**Calculated work function and density of states near the Fermi level of films with (100) faces**

The table lists work function and density of states near the Fermi level for 8 films with (100) faces, calculated with RPBE in SIESTA. Structures were relaxed beforehand with PBE.

```json
[
  {"crystal": "CaMnSi(100)", "crystal structure": "P4/nmm", "film": "9.8 Å", "work function (eV)": 2.712, "DOS within 0.2 eV of the Fermi level (states/eV per atom)": 0.78},
  {"crystal": "Rh5Ir(100)", "crystal structure": "C2/m", "film": "19.9 Å", "work function (eV)": 4.741, "DOS within 0.2 eV of the Fermi level (states/eV per atom)": 1.44},
  {"crystal": "TaNbAsP(100)", "crystal structure": "Imm2", "film": "8.4 Å", "work function (eV)": 4.239, "DOS within 0.2 eV of the Fermi level (states/eV per atom)": 0.67},
  {"crystal": "TaV(100)", "crystal structure": "P2_1/m", "film": "11.0 Å", "work function (eV)": 3.076, "DOS within 0.2 eV of the Fermi level (states/eV per atom)": 1.56},
  {"crystal": "HfCoNiSi2(100)", "crystal structure": "I-4m2", "film": "7.5 Å", "work function (eV)": 4.057, "DOS within 0.2 eV of the Fermi level (states/eV per atom)": 0.75},
  {"crystal": "Hf3TiNb2N6(100)", "crystal structure": "C2/m", "film": "20.0 Å", "work function (eV)": 2.143, "DOS within 0.2 eV of the Fermi level (states/eV per atom)": 0.36},
  {"crystal": "NbVO4(100)", "crystal structure": "P-42_1m", "film": "7.1 Å", "work function (eV)": 5.232, "DOS within 0.2 eV of the Fermi level (states/eV per atom)": 0.39},
  {"crystal": "NbWO4(100)", "crystal structure": "I-4m2", "film": "6.0 Å", "work function (eV)": 3.899, "DOS within 0.2 eV of the Fermi level (states/eV per atom)": 0.46}
]
```

- In this table, density of states near the Fermi level and work function show no clear relation.
- Density of states near the Fermi level ranges from 0.36 states/eV per atom for Hf3TiNb2N6(100) to 1.56 states/eV per atom for TaV(100).
- The 4 crystals that contain niobium have a mean density of states near the Fermi level of 0.47 states/eV per atom. The others average 1.13 states/eV per atom.